This section collects volume per atom and density for 12 crystals of space group P6_3/mmc. All values are my own r2SCAN results from GPAW.

| crystal | volume per atom (Å³) | density (g/cm³) |
|---|---|---|
| BaRuO3 | 13.251 | 7.178 |
| LiPt2Sn | 17.701 | 12.098 |
| NaAuS | 20.884 | 6.679 |
| Mg3In | 22.080 | 3.530 |
| NaAuSe | 23.003 | 7.193 |
| LuYO3 | 14.809 | 6.994 |
| Nb4SiC3 | 12.541 | 7.212 |
| NaAuTe | 26.680 | 7.210 |
| Ga2Mo | 16.617 | 7.841 |
| TiAlAu | 16.290 | 9.236 |
| AlN | 9.771 | 3.483 |
| NaAgAs | 19.487 | 5.845 |

There is no evident tendency linking density and volume per atom among these entries. Density is the mean atomic mass divided by the volume per atom. With the mass in u and the volume in Å³, multiplying by 1.6605 gives the density in g/cm³. I find the largest value of density for LiPt2Sn, 12.098 g/cm³, and the smallest for AlN, 3.483 g/cm³.